Calculated mean nearest-neighbour distance and surface energy of films that contain tantalum

For 15 films that contain tantalum I have computed the mean nearest-neighbour distance and surface energy with PET-OMAD-S, using UPET 0.3.1. The results are collected in the table below.

```
crystal         crystal structure    film  mean nearest-neighbour distance (Å)  surface energy (J/m²)
TaNb2P3(010)                   Cc  21.1 Å                                 2.49                  2.495
TaNbCN(11-20)                 R3m   7.8 Å                                 2.11                  2.987
TaW2(100)                    Fmmm   6.4 Å                                 2.64                  3.882
TaP(110)                   I4_1md   4.7 Å                                 2.49                  2.393
Ta2NbSi6(001)                C222  13.2 Å                                 2.56                  2.287
TaWC(11-20)                  P3m1   6.1 Å                                 2.09                  3.609
TaNb2C3(10-10)              P-3m1   8.2 Å                                 2.09                  3.461
ZrTa2C3(001)                 Immm  19.3 Å                                 2.21                  4.093
TaMoC2(100)                  Imm2   4.4 Å                                 2.06                  3.196
TaV2MoC4(010)                C2/m   6.0 Å                                 2.00                  2.972
Ta2Be(101)                 I4/mcm   5.7 Å                                 2.43                  2.998
TaMoCN(11-20)               P-6m2   9.0 Å                                 2.04                  1.400
TiTaVC3(110)                 I4mm   8.6 Å                                 2.05                  1.600
TiTaW2(010)                  Cmm2   9.2 Å                                 2.70                  2.746
Ta8W(100)                  I4/mmm  19.6 Å                                 2.76                  2.698
```

The mean nearest-neighbour distance ranges from 2.00 Å for TaV2MoC4(010) to 2.76 Å for Ta8W(100). Between surface energy and mean nearest-neighbour distance the table shows no evident connection. With a surface energy of 2.972 J/m², TaV2MoC4(010) is very close to Ta2Be(101) at 2.998 J/m². The mean nearest-neighbour distance, on the other hand, is 2.00 Å for TaV2MoC4(010) and 2.43 Å for Ta2Be(101).